For 6 crystals that contain copper, the band gap and effective electron mass given here were calculated with AM05, using SIESTA. The crystal structures had been relaxed with HSE06 before these calculations.

| crystal | structure | band gap (eV) | electron mass (mₑ) |
|---|---|---|---|
| Sr2Cu2SeSF2 | P4mm | 1.405 | 0.27 |
| CuScO2 | R-3m | 2.317 | 0.71 |
| GaCdCuS3 | Cc | 0.514 | 0.12 |
| Sr2Cu2SeOF2 | P4mm | 0.368 | 0.26 |
| GaCuO2 | R-3m | 0.924 | 0.44 |
| Sr4Cu4Se2SOF4 | I4mm | 0.749 | 0.30 |

The effective electron mass is largest for CuScO2 and smallest for GaCdCuS3, with values of 0.71 mₑ and 0.12 mₑ. Crystals with a larger band gap mostly also have a larger effective electron mass. For Sr2Cu2SeSF2 (band gap 1.405 eV, effective electron mass 0.27 mₑ) and GaCuO2 (band gap 0.924 eV, effective electron mass 0.44 mₑ), the tendency fails: the larger band gap belongs to Sr2Cu2SeSF2, yet its effective electron mass is smaller. Among the 3 crystals that contain sulfur, the effective electron mass averages 0.23 mₑ, while the others average 0.47 mₑ.